This entry collects calculated values of the mean nearest-neighbour distance, electron affinity, minimum direct gap and ionisation energy for 16 films with (100) faces that contain arsenic. All calculations were carried out in VASP at the PBE level.

```
crystal,crystal structure,film,mean nearest-neighbour distance (Å),electron affinity (eV),minimum direct gap (eV),ionisation energy (eV)
In5Sb3As2(100),I-4m2,4.6 Å,2.7217,3.9,0.860,4.809
In5Sb2As3(100),Imm2,6.8 Å,2.7116,4.3,0.649,4.786
Tl2Ag2AsCl(100),Pmn2_1,4.6 Å,2.6938,3.3,1.282,4.564
Al2GaSb2As(100),Imm2,6.4 Å,2.5512,4.8,0.547,4.980
Al2GaAs3(100),–,"8 Å, As at the surface",2.4628,4.1,1.531,5.239
Ga4InAs5(100),Imm2,4.1 Å,2.4540,3.7,1.627,5.202
AlGa4SbAs4(100),Imm2,4.1 Å,2.4515,3.9,0.990,4.860
Ga2In3As2P3(100),Imm2,4.1 Å,2.4495,3.9,1.207,5.125
AlIn2AsP2(100),Imm2,8.3 Å,2.4493,3.9,1.454,5.341
Al5As4P(100),Imm2,6.0 Å,2.4247,5.0,0.560,5.366
Ga5AsP4(100),Imm2,7.9 Å,2.3686,4.0,1.256,5.275
Al3AsP2(100),Pmn2_1,7.9 Å,2.3667,4.3,1.593,5.632
LiBeAs(100),P4/nmm,5.6 Å,2.3574,3.8,0.725,4.238
Al3Ga2As2P3(100),Imm2,4.0 Å,2.3334,3.7,2.040,5.692
Al2GaAs2N(100),Imm2,3.8 Å,2.0358,3.5,2.395,5.646
B3AsN2(100),Imm2,7.1 Å,1.6275,4.2,1.531,5.639
```

The ionisation energy and the mean nearest-neighbour distance tend to move in opposite directions: where the ionisation energy is higher, the mean nearest-neighbour distance is mostly smaller. One departure from this pattern concerns Al2GaAs3(100) and LiBeAs(100). The ionisation energy of Al2GaAs3(100) is higher (5.239 eV against 4.238 eV), while its mean nearest-neighbour distance is larger (2.4628 Å against 2.3574 Å).

The largest mean nearest-neighbour distance in the table belongs to In5Sb3As2(100) (2.7217 Å), the smallest to B3AsN2(100) (1.6275 Å). Although the ionisation energy of Al3AsP2(100) (5.632 eV) is close to that of B3AsN2(100) (5.639 eV), their mean nearest-neighbour distance values, 2.3667 Å and 1.6275 Å, are distinctly different.